## Point defects in crystals that contain silicon: maximum atomic spin moment and gap between filled and empty levels

This entry collects 13 point defects in crystals that contain silicon. For each one I list the maximum atomic spin moment and gap between filled and empty levels, calculated in VASP 6.6.1 at the HSEsol level. I used structures relaxed beforehand with PBE.

| crystal | crystal structure | defect | max. spin moment of an atom (μB) | gap between filled and empty levels (eV) |
|---|---|---|---|---|
| CaSi2 | P4_332 | Ca vacancy, cell of 23 atoms | 0.000 | 0.000 |
| Si2GeN4 | Cc | N vacancy (site 4 of 4), cell of 27 atoms | 0.148 | 0.959 |
| Mg2SiGeN4 | Pc | N vacancy (site 3 of 4), cell of 31 atoms | 0.150 | 1.141 |
| ScTaSi2O8 | I-4m2 | 16.7% Al | 0.189 | 0.440 |
| SiGeSnN4 | Pm | Ga-doped, cell of 28 atoms | 0.311 | 0.000 |
| TiSiC2 | R3m | Ti vacancy, cell of 27 atoms | 0.385 | 0.000 |
| Ge2SiN4 | R3m | Si vacancy (6-fold site), cell of 27 atoms | 0.487 | 0.000 |
| SiO2 | P4_2/mnm | F interstitial, cell of 25 atoms | 0.600 | 3.431 |
| SiGe3Sn2N8 | Pm | Sn vacancy (site 2 of 2), cell of 27 atoms | 0.619 | 0.904 |
| Si2Ge3SnN8 | Pm | Ge vacancy (site 2 of 3), cell of 27 atoms | 0.665 | 0.000 |
| SiGe2SnO8 | Cmm2 | Ge vacancy (site 1 of 2), cell of 23 atoms | 0.724 | 0.171 |
| Si3N4 | P6_3/m | Si vacancy, cell of 27 atoms | 0.777 | 0.000 |
| CrSiTe3 | – | Cr-on-Si antisite, sheet, cell of 30 atoms | 3.453 | 0.650 |

I get the smallest maximum atomic spin moment for the Ca vacancy in CaSi2 (0.000 μB) and the largest maximum atomic spin moment for the Cr-on-Si antisite in CrSiTe3 (3.453 μB). In these crystals the gap between filled and empty levels and the maximum atomic spin moment look unrelated.